PBEsol calculations in the unnamed code gave the distance to the site's neighbours and maximum gap near the Fermi level listed here for 13 point defects in crystals that contain silicon.

| crystal | crystal structure | defect | mean distance to neighbours (Å) | max. gap near the Fermi level (eV) |
|---|---|---|---|---|
| Si2CO6 | C2 | B-doped, cell of 54 atoms | 1.45 | 6.04 |
| Mg2SiO4 | P-3m1 | 12.5% N | 1.74 | 3.04 |
| ZrSiO4 | C2 | 25% Ga | 1.84 | 3.23 |
| SiO2 | P4_2/mnm | Zn-doped, cell of 24 atoms | 1.94 | 5.12 |
| SiC | P6_3mc | B-doped, cell of 48 atoms | 1.95 | 1.27 |
| MgSiO3 | C2/c | Sb-doped, cell of 60 atoms | 1.99 | 2.42 |
| TiSi2O6 | C2 | Er-doped, cell of 36 atoms | 2.04 | 3.38 |
| SiGe3Sn2N8 | Cm | Ga-doped, cell of 28 atoms | 2.06 | 1.11 |
| SrSiO3 | cubic perovskite | S-doped, cell of 40 atoms | 2.23 | 2.24 |
| Si7Ge3 | Imm2 | 6.67% As | 2.45 | 0.38 |
| CdCu2SiS4 | Pmn2_1 | Ag-doped, cell of 32 atoms | 2.49 | 1.23 |
| SiGe | zinc blende | Sb-doped, cell of 32 atoms | 2.58 | 0.37 |
| Si9Ge5 | R3m | Bi-doped, cell of 42 atoms | 2.69 | 0.28 |

The distance to the site's neighbours ranged from 1.45 Å for B-doped Si2CO6 to 2.69 Å for Bi-doped Si9Ge5. A tendency showed between distance to the site's neighbours and maximum gap near the Fermi level: as one rose, the other mostly fell. Zn-doped SiO2 and Mg2SiO4 with 12.5% N did not fit the tendency. Zn-doped SiO2 had the larger distance to the site's neighbours, 1.94 Å against 1.74 Å, and still the larger maximum gap near the Fermi level, 5.12 eV against 3.04 eV. With a distance to the site's neighbours of 1.94 Å, Zn-doped SiO2 was close to B-doped SiC at 1.95 Å. In maximum gap near the Fermi level, however, the two stood apart, at 5.12 eV and 1.27 eV. Averaged over the 4 crystals that contain germanium, the distance to the site's neighbours was 2.45 Å. For the rest it was 1.96 Å.